We used VASP 6.6.1 with PBE to calculate the formation energy, density of states near the Fermi level, volume per atom and density of 7 crystals that contain hafnium, and the table summarizes what came out.

```
crystal      structure  formation energy (eV/atom)  DOS within 0.2 eV of the Fermi level (states/eV per atom)  volume per atom (Å³)  density (g/cm³)
HfTaNbC3          P3m1                       -0.79                                                      0.275                  11.6           11.615
HfTiCN              Cm                       -1.35                                                      0.318                  11.1            9.437
ZrHf2TiN4         P2/m                       -1.73                                                      0.392                  11.4           10.093
Hf2CoRu3Si4       C222                       -0.72                                                      0.448                  15.0            9.185
BaHfAl4Au4        P4mm                       -0.47                                                      0.498                  20.6            9.756
HfTiCo4Si4        Cmmm                       -0.69                                                      0.549                  13.1            7.272
SrHfRu2Si2        P4mm                       -0.53                                                      0.680                  20.6            7.046
```

A similar volume per atom, 11.6 Å³ for HfTaNbC3 and 11.4 Å³ for ZrHf2TiN4, does not mean a similar formation energy here: the values are -0.79 eV/atom and -1.73 eV/atom. The formation energy tends to follow the volume per atom, being higher for most crystals whose volume per atom is larger. ZrHf2TiN4 and HfTiCN run against this tendency. Although the volume per atom of ZrHf2TiN4 is larger, 11.4 Å³ as against 11.1 Å³, its formation energy (-1.73 eV/atom) is lower than that of HfTiCN (-1.35 eV/atom). The mean volume per atom is 11.9 Å³ among the 3 crystals that contain titanium and 16.9 Å³ among those that do not.